### Table of volume per atom, longitudinal speed of sound and transverse speed of sound for crystals that contain cobalt

For 12 crystals that contain cobalt, the volume per atom, longitudinal speed of sound and transverse speed of sound listed here were obtained from calculations with MEAM, carried out in LAMMPS. The mean atomic mass given in the table is determined by the composition alone and does not derive from the calculations.

```
crystal      structure  volume per atom (Å³)  longitudinal speed of sound (km/s)  mean atomic mass (u)  transverse speed of sound (km/s)
CoPt              C2/m                 13.49                                4.54                127.01                               2.1
CoCu3             Cmmm                 11.76                                5.28                 62.39                               2.6
CoCu           WC type                 11.61                                5.67                 61.24                               2.7
CoCu            P4/mmm                 11.65                                5.66                 61.24                               3.0
CoNi2        CdI2 type                 10.97                                6.12                 58.77                               3.2
CoNi5             C2/m                 10.97                                5.99                 58.73                               3.2
FeCoNi2           Pmm2                 11.23                                5.95                 58.04                               3.0
MnFe2Co2Ni7       P2/m                 11.25                                5.93                 57.95                               3.1
Mn2FeCo3Ni6       Pmm2                 11.26                                5.86                 57.89                               3.0
Mn2FeCo2Ni7         Pm                 11.27                                5.82                 57.87                               3.0
Mn5Fe4Co6Ni       Fmmm                 11.54                                5.72                 56.90                               2.8
Fe5Co2            C2/m                 11.54                                6.07                 56.73                               3.2
```

Crystals with a higher transverse speed of sound tend, on the whole, to have a higher longitudinal speed of sound as well. The tendency does not hold for CoCu (P4/mmm) and Mn5Fe4Co6Ni. With a transverse speed of sound of 3.0 km/s, CoCu (P4/mmm) lies above Mn5Fe4Co6Ni at 2.8 km/s, yet the longitudinal speed of sound of CoCu (P4/mmm) is lower, with 5.66 km/s against 5.72 km/s. Taking separately the 7 crystals that contain nickel, one obtains a mean longitudinal speed of sound of 5.91 km/s. The remaining crystals give 5.44 km/s. The highest longitudinal speed of sound in the table belongs to CoNi2 (6.12 km/s). The lowest is that of CoPt (4.54 km/s).